### On the volume per atom and density of crystals that contain nitrogen

Calculations with BEEF-vdW in VASP 6.6.1 yield the volume per atom and density of 11 crystals that contain nitrogen, which the table collects. Only the mean atomic mass comes from the formula. It is not an outcome of the calculations.

| crystal | structure | mean atomic mass (u) | volume per atom (Å³) | density (g/cm³) |
|---|---|---|---|---|
| TaW2CN2 | Cm | 98.1 | 10.6 | 15.3 |
| TaN | NiAs type | 97.5 | 10.8 | 15.0 |
| HfTa3CN3 | Pm-3m | 96.9 | 11.1 | 14.5 |
| ZrHf2W3N6 | P3 | 90.3 | 11.8 | 12.7 |
| ZrWN2 | P-6 | 75.8 | 11.9 | 10.6 |
| In4CN2O | I-42m | 64.4 | 16.8 | 6.4 |
| Zr3CN2 | Immm | 52.3 | 12.5 | 6.9 |
| Zr4C3N | Pm-3m | 51.9 | 12.9 | 6.7 |
| GaN | zinc blende | 41.9 | 11.9 | 5.9 |
| ZnGa3N4 | P-43m | 41.3 | 12.1 | 5.7 |
| ZnGaN2 | P-4m2 | 40.8 | 12.2 | 5.5 |

A higher mean atomic mass is, for the most part, accompanied by a higher density. In4CN2O and Zr3CN2 depart from this pattern. The mean atomic mass is higher for In4CN2O (64.4 u) than for Zr3CN2 (52.3 u), yet the density of In4CN2O, at 6.4 g/cm³, is lower than the 6.9 g/cm³ found for Zr3CN2. That In4CN2O is less dense than Zr3CN2 although its atoms are heavier is explained by the space they occupy. Each atom of In4CN2O takes 16.8 Å³, each atom of Zr3CN2 only 12.5 Å³. Among the crystals, 3 contain tantalum. Their densities average 14.9 g/cm³, those of the others 7.5 g/cm³. These calculations leave open whether all the crystals can be made, and a number of them exist only on paper.